The table lists the volume per atom and elastic constant C12 of 9 crystals of four elements, as calculated with PET-OMat-S in UPET 0.3.1.

| crystal | structure | volume per atom (Å³) | C12 (GPa) |
|---|---|---|---|
| Y2Pt2BiSb | R3m | 24.82 | 63.10 |
| AlGa2In2P5 | R3m | 23.04 | 41.88 |
| TiNiPd2Ge2 | P-6m2 | 14.78 | 202.50 |
| Li2AlPTe | P4/mmm | 19.68 | 70.04 |
| RbAlC2O6 | R-3 | 12.63 | 33.76 |
| Eu4HgSnS6 | P-3m1 | 25.39 | 44.70 |
| MnBe3Au3Hg | R3 | 14.64 | 126.48 |
| NaAg2PS4 | I-42m | 22.91 | 34.07 |
| Al2GaIn3N6 | P31m | 13.46 | 90.71 |

There is no clear tendency linking the elastic constant C12 to the volume per atom here.